### Calculated volume per atom and density of crystals that contain boron

For 13 crystals that contain boron, I calculated the volume per atom and density with rSCAN in VASP 6.6.1. The results are in the table below. Unlike the other columns, the mean atomic mass is taken from the formula rather than from the calculations.

| crystal | volume per atom (Å³) | density (g/cm³) | mean atomic mass (u) |
|---|---|---|---|
| AlB2 (P6/mmm) | 8.374 | 3.2 | 16.20 |
| TiB2 (P6/mmm) | 8.500 | 4.5 | 23.16 |
| AlBN2 (P-4m2) | 8.026 | 3.4 | 16.45 |
| BN (zinc blende) | 5.856 | 3.5 | 12.41 |
| CrB3 (R-3m) | 7.872 | 4.5 | 21.11 |
| TaGe2B (P3m1) | 17.152 | 8.2 | 84.25 |
| MgB2C2 (P-3m1) | 7.317 | 3.2 | 13.99 |
| B2SbAs (P3m1) | 15.895 | 5.7 | 54.58 |
| LuNi2B2C (I4/mmm) | 10.400 | 8.7 | 54.33 |
| AlBN2 (Cm) | 8.065 | 3.4 | 16.45 |
| TaMo2B6 (R-3m) | 8.898 | 9.1 | 48.63 |
| HfB12 (Fm-3m) | 7.651 | 5.1 | 23.71 |
| B2PN (P-4m2) | 8.659 | 3.2 | 16.65 |

Crystals with a higher mean atomic mass tend, on the whole, to have a higher density as well. This does not hold for B2PN and BN. The mean atomic mass of B2PN is higher, at 16.65 u against 12.41 u, but its density is lower, at 3.2 g/cm³ against 3.5 g/cm³. The explanation for B2PN being less dense than BN, despite its heavier atoms, is the volume per atom: 8.659 Å³ for B2PN and 5.856 Å³ for BN. A further exception concerns TaGe2B and TaMo2B6: TaGe2B has the higher mean atomic mass of the two (84.25 u against 48.63 u), yet its density is lower than that of TaMo2B6 (8.2 g/cm³ against 9.1 g/cm³). TaGe2B is less dense than TaMo2B6 even though its atoms are heavier. The reason is that they take up more room, with a volume per atom of 17.152 Å³ against 8.898 Å³. The mean atomic mass is 54.58 u for B2SbAs and 54.33 u for LuNi2B2C, practically the same. The density, by contrast, is 5.7 g/cm³ and 8.7 g/cm³ respectively. Of the crystals in the table, 4 contain nitrogen. Their mean density is 3.4 g/cm³, while that of the others is 5.8 g/cm³.